Below are the elastic constant C13 and transverse speed of sound of 8 crystals that contain niobium. The values are results of PET-OMAD-S calculations carried out with UPET 0.3.1.

```json
[
  {"crystal": "TaNbAl10", "structure": "R-3", "C13 (GPa)": 66, "transverse speed of sound (km/s)": 4.15},
  {"crystal": "Zr3Nb2Al3", "structure": "P6_3/mcm", "C13 (GPa)": 72, "transverse speed of sound (km/s)": 2.73},
  {"crystal": "Ti2Nb2CN3", "structure": "P4mm", "C13 (GPa)": 126, "transverse speed of sound (km/s)": 4.82},
  {"crystal": "NbAl2Ru", "structure": "I-4m2", "C13 (GPa)": 139, "transverse speed of sound (km/s)": 2.83},
  {"crystal": "NbP", "structure": "NiAs type", "C13 (GPa)": 149, "transverse speed of sound (km/s)": 3.97},
  {"crystal": "Ta2NbCN2", "structure": "P3m1", "C13 (GPa)": 164, "transverse speed of sound (km/s)": 3.75},
  {"crystal": "Nb2AsC", "structure": "P6_3/mmc", "C13 (GPa)": 166, "transverse speed of sound (km/s)": 3.82},
  {"crystal": "TaNb2C3", "structure": "P-3m1", "C13 (GPa)": 212, "transverse speed of sound (km/s)": 3.73}
]
```

Of all crystals in the table, Ti2Nb2CN3 has the highest transverse speed of sound, at 4.82 km/s. Zr3Nb2Al3 has the lowest, at 2.73 km/s. A clear trend of the transverse speed of sound with the elastic constant C13 is not found for these crystals. The mean transverse speed of sound is 3.24 km/s for the 3 crystals that contain aluminium and 4.02 km/s for all other crystals in the table.